### Calculated lattice parameter a and density for crystals with the bcc structure

The numbers below are calculated, not measured: lattice parameter a and density for 8 crystals with the bcc structure, obtained with revPBE in VASP 6.6.1.

| crystal | a (Å) | density (g/cm³) |
|---|---|---|
| Pb | 4.03 | 10.6 |
| Sn | 3.84 | 7.0 |
| Hf | 3.57 | 13.1 |
| Se | 3.46 | 6.3 |
| Ge | 3.40 | 6.1 |
| As | 3.38 | 6.4 |
| Nb | 3.32 | 8.4 |
| Re | 3.12 | 20.4 |

The largest lattice parameter a in the table belongs to Pb (4.03 Å). The smallest belongs to Re (3.12 Å). In this table I can't see any clear relation between lattice parameter a and density.